Calculations with PBEsol in Elk supply the band gaps of 11 crystals that contain oxygen, and these values make up the table below. The crystal structures used here had previously been relaxed with PBE. The column of mean atomic masses is derived from the formulas and not from the calculations.

\begin{tabular}{lrrr}
\hline
crystal & structure & mean atomic mass (u) & band gap (eV) \\
\hline
HfO2 & P4\_2/nmc & 70.2 & 4.6 \\
LaYAl2O6 & R32 & 37.8 & 4.5 \\
Sr2ZrHfO6 & I4/m & 54.1 & 3.8 \\
AlGaO3 & R-3 & 28.9 & 3.7 \\
SrZrO3 & Amm2 & 45.4 & 3.3 \\
Na2Sn2O3 & R-3m & 47.3 & 1.5 \\
SiTeO4 & Cmmm & 36.6 & 0.3 \\
NbPbO3 & cubic perovskite & 69.6 & 0.0 \\
TiRuPb2O6 & I4/m & 65.9 & 0.0 \\
LaFeO3 & cubic perovskite & 48.6 & 0.0 \\
CaNbO3 & cubic perovskite & 36.2 & 0.0 \\
\hline
\end{tabular}

In this table, the band gap and the mean atomic mass show no clear relation to each other.